### Calculated outward shift of the neighbours, defect formation energy and density of states near the Fermi level of point defects in crystals that contain molybdenum

We calculated the outward shift of the neighbours, defect formation energy and density of states near the Fermi level of 10 point defects in crystals that contain molybdenum with PBE+D3(BJ) in VASP, and the table summarizes the results.

```
crystal    crystal structure                                               defect  mean outward shift of neighbours (Å)  defect formation energy (eV)  DOS within 0.4 eV of the Fermi level (states/eV per atom)
TaMoSe2S2               P3m1                         Ta vacancy, cell of 23 atoms                                  0.03                         4.381                                                       0.25
Nb2WMoSe8               Pmm2           Nb vacancy (site 2 of 2), cell of 23 atoms                                 -0.01                         5.228                                                       0.60
VMoS4                  P-6m2            S vacancy (next to 3 V), cell of 23 atoms                                  0.19                         2.033                                                       0.24
TaMoSeS3                P3m1            S vacancy (site 3 of 3), cell of 23 atoms                                  0.15                         3.167                                                       0.24
TaMoS4                 P-6m2                  Ta-on-Mo antisite, cell of 24 atoms                                  0.03                        -0.538                                                       0.45
ZrMoS4                  Pmma  S vacancy (next to 1 Mo and 2 Zr), cell of 23 atoms                                  0.12                         2.401                                                       0.50
NbW2MoSe8               Pmm2            W vacancy (site 2 of 2), cell of 23 atoms                                 -0.01                         4.764                                                       0.64
NbWMo2S8                P3m1            S vacancy (site 6 of 8), cell of 35 atoms                                  0.00                         3.352                                                       0.25
TiMoS4                 P-6m2           S vacancy (next to 3 Ti), cell of 23 atoms                                  0.22                         1.792                                                       0.26
TaWMo2Se8              P-6m2                         Mo vacancy, cell of 35 atoms                                 -0.01                         5.481                                                       0.46
```

The mean outward shift of the neighbours is -0.01 Å for the 4 crystals that contain tungsten and 0.12 Å for all others. The outward shift of the neighbours and the defect formation energy tend to move in opposite directions here: a larger outward shift of the neighbours usually comes with a lower defect formation energy. The S vacancy in TaMoSeS3 and the Ta-on-Mo antisite in TaMoS4 go against this trend. The S vacancy in TaMoSeS3 has the larger outward shift of the neighbours of the two (0.15 Å against 0.03 Å), yet its defect formation energy (3.167 eV) is higher than that of the Ta-on-Mo antisite in TaMoS4 (-0.538 eV).

We treat only neutral defects, and the defect energies assume that atoms are exchanged with the pure elements.